Point defects in crystals that contain scandium and their calculated gap between filled and empty levels and maximum atomic spin moment

For 6 point defects in crystals that contain scandium, the gap between filled and empty levels and maximum atomic spin moment given here were obtained from B3LYP calculations carried out with VASP. The calculations start from structures that had already been relaxed with r2SCAN.

| crystal | crystal structure | defect | gap between filled and empty levels (eV) | max. spin moment of an atom (μB) |
|---|---|---|---|---|
| ScAl2N3 | Cm | F interstitial, cell of 37 atoms | 1.9 | 0.5 |
| Sc2GaInN4 | P3m1 | Sc vacancy (site 2 of 2), cell of 31 atoms | 1.5 | 0.6 |
| ScAlO3 | R32 | Al vacancy, cell of 39 atoms | 1.4 | 0.6 |
| Sc3C2F | P-3m1 | Sc vacancy (6-fold site), cell of 23 atoms | 0.0 | 0.3 |
| ScZnGaO4 | R3m | P-doped, cell of 28 atoms | 0.0 | 0.4 |
| Sc3Ga2InN6 | P3m1 | Ga vacancy (site 1 of 2), cell of 47 atoms | 0.0 | 0.3 |

In general, a larger gap between filled and empty levels goes along with a larger maximum atomic spin moment in this set. The F interstitial in ScAl2N3 and the Al vacancy in ScAlO3 go against this: the F interstitial in ScAl2N3 has the larger gap between filled and empty levels of the two (1.9 eV against 1.4 eV), yet its maximum atomic spin moment is smaller (0.5 μB against 0.6 μB).